## Crystals that contain cobalt: degree of spin polarisation near the Fermi level and density of states near the Fermi level

We calculated the degree of spin polarisation near the Fermi level and density of states near the Fermi level of 7 crystals that contain cobalt with r2SCAN+rVV10, using VASP 6.6.1. The results are shown in the table below. The atomic positions and cell shapes come from an earlier relaxation with r2SCAN. We should keep in mind that the mean atomic mass is not a calculated result. It is simply read off from the formula.

```
crystal            structure  degree of spin polarisation (%)  DOS within 0.2 eV of the Fermi level (states/eV per atom)  mean atomic mass (u)
LaCoO3      cubic perovskite                            80.88                                                       0.83                  49.2
CoNiPdPt                P2/m                            62.24                                                       0.79                 104.8
MnCo3Ni                  R3m                            59.03                                                       0.70                  58.1
Mn2AlCo4Ge            P4/mmm                            62.44                                                       0.43                  55.7
Al4CoPtRu2              Cmmm                             2.20                                                       0.35                  70.5
Al4CoPtRh2            P4/mmm                            34.27                                                       0.34                  71.0
Al4CoPtIr2              Cmmm                            41.58                                                       0.21                  93.3
```

As a rule, crystals with a higher degree of spin polarisation near the Fermi level also have a higher density of states near the Fermi level, though the rule does not hold in every case. We can see an exception when we compare Al4CoPtIr2 with Al4CoPtRu2. Al4CoPtIr2 has the higher degree of spin polarisation near the Fermi level (41.58 % against 2.20 %), and yet its density of states near the Fermi level of 0.21 states/eV per atom is lower than the 0.35 states/eV per atom of Al4CoPtRu2. It is instructive to compare CoNiPdPt with Mn2AlCo4Ge. Their degree of spin polarisation near the Fermi level is almost the same (62.24 % and 62.44 %), yet the density of states near the Fermi level is 0.79 states/eV per atom for CoNiPdPt and 0.43 states/eV per atom for Mn2AlCo4Ge. If we pick out the 4 crystals that contain platinum, their mean degree of spin polarisation near the Fermi level comes to 35.07 %. The others have a mean degree of spin polarisation near the Fermi level of 67.45 %.